The product of resistivity and mean free path, basal-plane phonon-limited resistivity at 300 K and Drude plasma energy of 15 crystals of three elements were calculated with r2SCAN in the unnamed code and are tabulated below.

```
crystal   structure  resistivity × mean free path (×10⁻¹⁶ Ω m²)  basal-plane phonon-limited resistivity at 300 K (μΩ cm)  Drude plasma energy (eV)
Ti2InN          R3m                                       16.19                                                    27.01                     3.380
TiNiSi4        R-3m                                       21.66                                                    37.18                     3.255
TiNbC2         R-3m                                        9.78                                                    19.59                     5.926
Al3Ni2Ag     P4/mmm                                        9.15                                                     6.70                     7.039
In3NiPd        P3m1                                       15.07                                                     7.16                     5.399
Ti3Ru2Mo     P4/mmm                                        9.15                                                    12.63                     5.556
Al3NiCu2      P-3m1                                       12.30                                                     6.08                     6.660
ZrNbC2       P4/mmm                                       10.35                                                    31.36                     6.022
HfNbC2       P4/mmm                                       10.15                                                    28.07                     6.203
VMo2N3          R32                                        6.92                                                    17.40                     6.037
NbWC2         P-6m2                                       11.03                                                    23.39                     4.489
SrIrGe3        I4mm                                       19.74                                                    32.61                     4.082
ZrMoN2        P-6m2                                       19.61                                                    64.23                     2.789
TiNbCu       P4/nmm                                        7.85                                                    21.91                     5.231
Hf3C2N       I4/mmm                                       13.68                                                    12.65                     5.787
```

The basal-plane phonon-limited resistivity at 300 K ranges from 6.08 μΩ cm for Al3NiCu2 to 64.23 μΩ cm for ZrMoN2. The basal-plane phonon-limited resistivity at 300 K broadly runs against the Drude plasma energy: crystals whose Drude plasma energy is higher mostly have a lower basal-plane phonon-limited resistivity at 300 K. The tendency does not hold for HfNbC2 and In3NiPd: the Drude plasma energy of HfNbC2 is higher (6.203 eV against 5.399 eV), while its basal-plane phonon-limited resistivity at 300 K is higher (28.07 μΩ cm against 7.16 μΩ cm).